### Gap between filled and empty levels and maximum atomic spin moment, calculated for point defects in crystals that contain selenium

We calculated gap between filled and empty levels and maximum atomic spin moment for 6 point defects in crystals that contain selenium with HSE06, running VASP 6.6.1. The values follow. The structures used here had been relaxed with PBEsol.

<table>
<tr><th>crystal</th><th>crystal structure</th><th>defect</th><th>gap between filled and empty levels (eV)</th><th>max. spin moment of an atom (μB)</th></tr>
<tr><td>Rb4TiSe4</td><td>P-43m</td><td>Ti vacancy, cell of 35 atoms</td><td>0.7</td><td>0.501</td></tr>
<tr><td>Mg3Se2S</td><td>Imm2</td><td>In-doped, cell of 30 atoms</td><td>0.2</td><td>0.212</td></tr>
<tr><td>CdSe</td><td>wurtzite</td><td>As-doped, cell of 36 atoms</td><td>0.2</td><td>0.214</td></tr>
<tr><td>GaSe</td><td>–</td><td>Si-doped, sheet, cell of 36 atoms</td><td>0.0</td><td>0.080</td></tr>
<tr><td>MgZnCd2Se4</td><td>Cm</td><td>Bi-doped, cell of 32 atoms</td><td>0.3</td><td>0.445</td></tr>
<tr><td>PtSe2</td><td>–</td><td>8.33% In, sheet</td><td>0.2</td><td>0.041</td></tr>
</table>

The Ti vacancy in Rb4TiSe4 has the largest gap between filled and empty levels in the table, 0.7 eV. The smallest belongs to Si-doped GaSe, with 0.0 eV. Broadly, gap between filled and empty levels rises with maximum atomic spin moment. The tendency fails for Si-doped GaSe and PtSe2 with 8.33% In: maximum atomic spin moment 0.080 μB against 0.041 μB, gap between filled and empty levels 0.0 eV against 0.2 eV. The crystal with the larger maximum atomic spin moment, Si-doped GaSe, has the smaller gap between filled and empty levels.